## Crystals that contain silicon: density of states near the Fermi level, density, volume per atom and formation energy

Below are density of states near the Fermi level, density, volume per atom and formation energy of 12 crystals that contain silicon, all computed with PBE+D3 in CP2K.

| crystal | DOS within 0.2 eV of the Fermi level (states/eV per atom) | density (g/cm³) | volume per atom (Å³) | formation energy (eV/atom) |
|---|---|---|---|---|
| LiSiGe (R3m) | 0.29 | 3.22 | 18.49 | -0.0713 |
| Si2GeC (R3m) | 0.09 | 3.65 | 16.01 | 0.3662 |
| Si3GeC2 (Imm2) | 0.13 | 3.80 | 13.16 | 0.1432 |
| SiC (NiAs type) | 0.12 | 3.98 | 8.37 | 0.4895 |
| SiC (rock salt) | 0.14 | 4.05 | 8.21 | 0.4508 |
| Si2Ge3C (Imm2) | 0.07 | 4.36 | 18.15 | 0.3485 |
| SrCdSi3 (I4mm) | 0.30 | 4.50 | 20.99 | -0.0819 |
| Si2GeSnC2 (P3m1) | 0.12 | 4.78 | 15.72 | 0.4634 |
| SiSnC2 (R3m) | 0.07 | 5.10 | 13.89 | 0.6826 |
| La6ZnSiC2 (P4/mmm) | 0.94 | 5.81 | 27.17 | -0.1103 |
| Si2Ge3Pb2C (Pm) | 0.14 | 6.19 | 23.50 | 0.4198 |
| SrAuSi3 (I4mm) | 0.25 | 6.43 | 19.06 | -0.3994 |

By and large, the crystals with the higher density of states near the Fermi level are those with the lower formation energy. Against this tendency, the density of states near the Fermi level of SiC (NiAs type) exceeds that of Si2Ge3C (0.12 states/eV per atom against 0.07 states/eV per atom), while its formation energy is higher: 0.4895 eV/atom against 0.3485 eV/atom. The tendency also fails for SiC (rock salt) and Si2GeC. Although the density of states near the Fermi level of SiC (rock salt) is higher (0.14 states/eV per atom against 0.09 states/eV per atom), its formation energy is higher (0.4508 eV/atom against 0.3662 eV/atom). For the 9 crystals that contain carbon, the mean formation energy comes to 0.3615 eV/atom. The remaining crystals give -0.1842 eV/atom. The formation energy is highest for SiSnC2, at 0.6826 eV/atom, and lowest for SrAuSi3, at -0.3994 eV/atom.